The following table gives calculated electron affinity and mean nearest-neighbour distance for 9 films with (11-20) faces that contain sulfur. The calculations used PBE and were carried out with VASP 6.6.1.

```
crystal            crystal structure    film  electron affinity (eV)  mean nearest-neighbour distance (Å)
SnPbSeS(11-20)                   R3m   4.3 Å                    3.30                                 2.70
KInS2(11-20)                    R-3m   5.9 Å                    2.91                                 2.68
NaSbSeS(11-20)                   R3m   8.1 Å                    3.02                                 2.59
Mg2ZnTe2S(11-20)                P3m1   6.5 Å                    3.60                                 2.55
MgZn3Te2S2(11-20)               P3m1  10.4 Å                    3.58                                 2.45
Mg2SeS(11-20)                   P3m1   6.2 Å                    3.14                                 2.44
Zn2Cd2HgS5(11-20)                R3m   8.1 Å                    4.43                                 2.41
Zn4CdTeS4(11-20)                 R3m   6.0 Å                    3.77                                 2.35
ScCuS2(11-20)                   P3m1   3.8 Å                    3.73                                 2.30
```

- Crystals with a larger mean nearest-neighbour distance tend to have a smaller electron affinity, although the relation is not strict.
- One case that departs from this is SnPbSeS(11-20), whose mean nearest-neighbour distance of 2.70 Å exceeds the 2.59 Å of NaSbSeS(11-20), while its electron affinity of 3.30 eV is larger than the 3.02 eV of NaSbSeS(11-20).
- A further exception concerns Mg2ZnTe2S(11-20) and Mg2SeS(11-20). Mg2ZnTe2S(11-20) has the larger mean nearest-neighbour distance (2.55 Å against 2.44 Å), yet its electron affinity is larger (3.60 eV against 3.14 eV).
- Within the table, the mean nearest-neighbour distance is largest for SnPbSeS(11-20), at 2.70 Å, and smallest for ScCuS2(11-20), at 2.30 Å.